This report covers 6 crystals that contain selenium. Their maximum atomic spin moments were obtained from PW91 calculations carried out with VASP 6.6.1. Before these calculations, the structures had already been relaxed with PBEsol. The mean atomic mass in the table is not a result of the calculations but follows directly from the formula.

| crystal | structure | mean atomic mass (u) | max. spin moment of an atom (μB) |
|---|---|---|---|
| AlMo4Se8 | F-43m | 80 | 0.158 |
| GaMo4Se8 | F-43m | 83 | 0.160 |
| InMo4Se8 | F-43m | 87 | 0.167 |
| ZrVSe4 | P4/mmm | 76 | 1.814 |
| VSe | rock salt | 65 | 2.386 |
| MnCdSeS | R3m | 70 | 4.178 |

Sorted from the largest maximum atomic spin moment to the smallest maximum atomic spin moment, the list starts with MnCdSeS at 4.178 μB and ends with AlMo4Se8 at 0.158 μB. Crystals with a higher mean atomic mass tend to have a smaller maximum atomic spin moment, though this is not a strict rule. The tendency does not hold for InMo4Se8 and AlMo4Se8. The mean atomic mass of InMo4Se8 is higher, 87 u compared with 80 u, but its maximum atomic spin moment, 0.167 μB, is larger than that of AlMo4Se8, 0.158 μB.